### Table of density of states near the Fermi level and substitution energy for point defects in crystals that contain arsenic

The table below gives the density of states near the Fermi level and substitution energy of 9 point defects in crystals that contain arsenic, as calculated with PBEsol in Quantum ESPRESSO 7.5.

```
crystal	crystal structure	defect	DOS within 0.4 eV of the Fermi level (states/eV per atom)	substitution energy (eV)
Hg2AsI	R3m	Ge-doped, cell of 28 atoms	0.116	0.23
In3Sb2As	P3m1	Pb-doped, cell of 24 atoms	0.128	0.92
AlGa3As2N2	P3m1	Se-doped, cell of 32 atoms	0.128	-0.41
GaInAsN	P3m1	Pb-doped, cell of 36 atoms	0.158	1.08
In2SbAs	R3m	Si-doped, cell of 28 atoms	0.142	0.90
CaHfAs2	R-3m	Sc-doped, −0.5% biaxial strain in the (0001) plane, cell of 28 atoms	0.185	-0.25
SrAg4SbAs	R3m	Ge-doped, cell of 28 atoms	0.200	0.46
SrCu2As2	I4/mmm	Li-doped, cell of 25 atoms	0.346	-0.90
In2Pt8As	P4/mmm	Pb-doped, cell of 44 atoms	0.436	1.20
```

The highest substitution energy in the table is found for Pb-doped In2Pt8As (1.20 eV), and the lowest for Li-doped SrCu2As2 (-0.90 eV). No clear relation between the density of states near the Fermi level and the substitution energy can be seen in this table. The 4 crystals that contain indium have a mean substitution energy of 1.02 eV, and the others one of -0.17 eV. The energies listed are for neutral defects, where atoms are exchanged with the pure elements.